Outward shift of the neighbours, maximum shift of a host atom, defect formation energy and maximum gap near the Fermi level of point defects in crystals that contain titanium

This entry holds the outward shift of the neighbours, maximum shift of a host atom, defect formation energy and maximum gap near the Fermi level of 8 point defects in crystals that contain titanium, as calculated with PBEsol in VASP.

| crystal | crystal structure | defect | mean outward shift of neighbours (Å) | max. shift of a host atom (Å) | defect formation energy (eV) | max. gap near the Fermi level (eV) |
|---|---|---|---|---|---|---|
| ZrHf2TiO8 | Pm | O vacancy (next to 1 Hf, 3 O and 2 Ti), cell of 23 atoms | −0.032 | 0.16 | 4.99 | 3.1 |
| CaTi2PbO6 | Pmm2 | O vacancy (site 1 of 4), cell of 29 atoms | 0.011 | 0.17 | 5.58 | 2.4 |
| Zr3TiO8 | Immm | Ti-on-Zr antisite (site 1 of 2), cell of 36 atoms | −0.089 | 0.16 | 1.14 | 2.5 |
| Li8TiO6 | P6_3cm | O vacancy (next to 6 Li and 1 Ti), cell of 29 atoms | 0.112 | 0.14 | 6.28 | 1.9 |
| SrCaTi2O6 | I-42m | Sr-on-Ca antisite, cell of 40 atoms | 0.065 | 0.10 | −0.07 | 2.2 |
| SrTiO3 | cubic perovskite | Sr-on-Ti antisite, cell of 40 atoms | 0.162 | 0.16 | 10.43 | 1.9 |
| Mg2TiGeO6 | R3 | Ge-on-Ti antisite, cell of 40 atoms | −0.038 | 0.05 | 3.84 | 3.4 |
| ZrTi3O8 | Cmmm | Ti vacancy (site 2 of 2), cell of 23 atoms | 0.201 | 0.33 | 15.22 | 2.1 |

Broadly, a larger outward shift of the neighbours comes with a smaller maximum gap near the Fermi level in this table, although the pattern is not strict. The tendency does not hold for the Ti vacancy in ZrTi3O8 and the O vacancy in Li8TiO6. Although the Ti vacancy in ZrTi3O8 has the larger outward shift of the neighbours, 0.201 Å compared with 0.112 Å, its maximum gap near the Fermi level of 2.1 eV is larger than the 1.9 eV of the O vacancy in Li8TiO6.